For 8 crystals that contain barium, the band gap and volume per atom were obtained from LDA calculations in GPAW and are collected in the following table. Unlike the other columns, the mean atomic mass is determined by the composition alone and was not calculated.

```
crystal    structure  band gap (eV)  mean atomic mass (u)  volume per atom (Å³)
Ba2ScTaO6      Fm-3m          3.042                  59.7                  13.4
Ba2GeO4       I4/mmm          2.537                  58.8                  14.3
Ba2SnO4       I4/mmm          3.018                  65.3                  15.8
Ba2PbO4       I4/mmm          1.553                  78.0                  17.0
BaRh2Ge2      I4/mmm          0.000                  97.7                  20.1
BaRu2As2      I4/mmm          0.000                  97.9                  20.3
Ba2CaBiN      P4/mmm          0.000                 107.5                  29.0
BaHg       CsCl type          0.000                 169.0                  33.0
```

In most cases, the band gap is smaller where the volume per atom is larger. An exception is found for Ba2SnO4 and Ba2GeO4. The volume per atom of Ba2SnO4 is larger (15.8 Å³ against 14.3 Å³), yet its band gap is larger (3.018 eV against 2.537 eV). It is generally found that LDA gives volumes slightly below the measured values and, correspondingly, densities slightly above them.